Mean nearest-neighbour distance, work function and density of states near the Fermi level of films that contain titanium

This table records the mean nearest-neighbour distance, work function and density of states near the Fermi level obtained for 9 films that contain titanium. All values were calculated with PBE in VASP 6.6.1.

| crystal | crystal structure | film | mean nearest-neighbour distance (Å) | work function (eV) | DOS within 0.2 eV of the Fermi level (states/eV per atom) |
|---|---|---|---|---|---|
| ZrTiN2(100) | Pmmn | 7.7 Å | 2.07 | 3.53 | 0.420 |
| ZrTi4N5(001) | Immm | 15.3 Å | 2.08 | 3.01 | 0.459 |
| Hf2TiN3(10-10) | P-3m1 | 10.9 Å | 2.11 | 3.97 | 0.380 |
| Ti2Pt2Si3Ge(010) | – | 9 Å, Ge at the surface | 2.44 | 4.55 | 0.606 |
| Ti4Ni3W2(111) | – | 10 Å, W at the surface | 2.45 | 4.67 | 1.267 |
| TiSi2(001) | Fddd | 4.3 Å | 2.48 | 3.95 | 0.782 |
| Ti2AlCu3(11-20) | – | 8 Å, Al at the surface | 2.49 | 4.34 | 0.940 |
| TiTaSi2(100) | – | 7 Å, Ta at the surface | 2.64 | 4.00 | 0.686 |
| TiAu3(100) | I4/mmm | 8.5 Å | 2.78 | 4.70 | 0.733 |

Ti4Ni3W2(111) had the highest density of states near the Fermi level in the table (1.267 states/eV per atom), and Hf2TiN3(10-10) had the lowest density of states near the Fermi level (0.380 states/eV per atom). As a tendency, the mean nearest-neighbour distance was larger for crystals with a higher density of states near the Fermi level.

Against this tendency, the mean nearest-neighbour distance of Ti4Ni3W2(111) (2.45 Å) was smaller than that of TiTaSi2(100) (2.64 Å), even though its density of states near the Fermi level was higher (1.267 states/eV per atom against 0.686 states/eV per atom). Of the entries, 3 contain nitrogen. Their mean density of states near the Fermi level was 0.420 states/eV per atom, compared with 0.836 states/eV per atom for the others.